### Outward shift of the neighbours and maximum shift of a host atom of point defects in crystals that contain nitrogen

Each row gives the outward shift of the neighbours and maximum shift of a host atom of one of 11 point defects in crystals that contain nitrogen, as calculated with MACE-MPA-0+D3(BJ) in MACE 0.3.16.

\begin{tabular}{lrrrr}
\hline
crystal & crystal structure & defect & mean outward shift of neighbours (Å) & max. shift of a host atom (Å) \\
\hline
Al5InN6 & Cm & Al vacancy (site 2 of 5), cell of 23 atoms & 0.414 & 0.85 \\
AlAuC2N4 & C2/m & N vacancy (site 1 of 2), cell of 23 atoms & 0.152 & 0.62 \\
InAlN2 & Pmc2\_1 & In vacancy, cell of 31 atoms & 0.174 & 0.30 \\
SiGe4SnN8 & R3m & Ge vacancy (4-fold site), cell of 27 atoms & 0.082 & 0.22 \\
LaSc3N4 & Cmmm & Sc vacancy (site 2 of 2), cell of 31 atoms & 0.163 & 0.21 \\
Sc3In2N5 & C2/m & Sc vacancy (site 1 of 2), cell of 29 atoms & 0.154 & 0.17 \\
Ge3Sn3N8 & R-3m & Ge vacancy (6-fold site), cell of 27 atoms & 0.166 & 0.17 \\
Cu3N & ReO3 type & Cu vacancy, cell of 31 atoms & -0.017 & 0.14 \\
Al2GaN3 & P3m1 & Ga-on-Al antisite (site 3 of 4), cell of 48 atoms & 0.049 & 0.07 \\
BN & – & B vacancy, sheet, cell of 31 atoms & 0.059 & 0.06 \\
Sc3InN4 & I4/mmm & Sc-on-In antisite, cell of 32 atoms & -0.052 & 0.05 \\
\hline
\end{tabular}

The tendency is clear but not strict: a larger maximum shift of a host atom usually means a larger outward shift of the neighbours. An exception: the N vacancy in AlAuC2N4, with maximum shift of a host atom 0.62 Å, has an outward shift of the neighbours of 0.152 Å, while the Ge vacancy in Ge3Sn3N8, with maximum shift of a host atom 0.17 Å, has 0.166 Å. So the N vacancy in AlAuC2N4 has the larger maximum shift of a host atom, but its outward shift of the neighbours is smaller.

The mean maximum shift of a host atom is 0.46 Å among the 4 crystals that contain aluminium and 0.15 Å among the rest. Of all entries, the Al vacancy in Al5InN6 has the largest maximum shift of a host atom, at 0.85 Å, and the Sc-on-In antisite in Sc3InN4 the smallest, at 0.05 Å.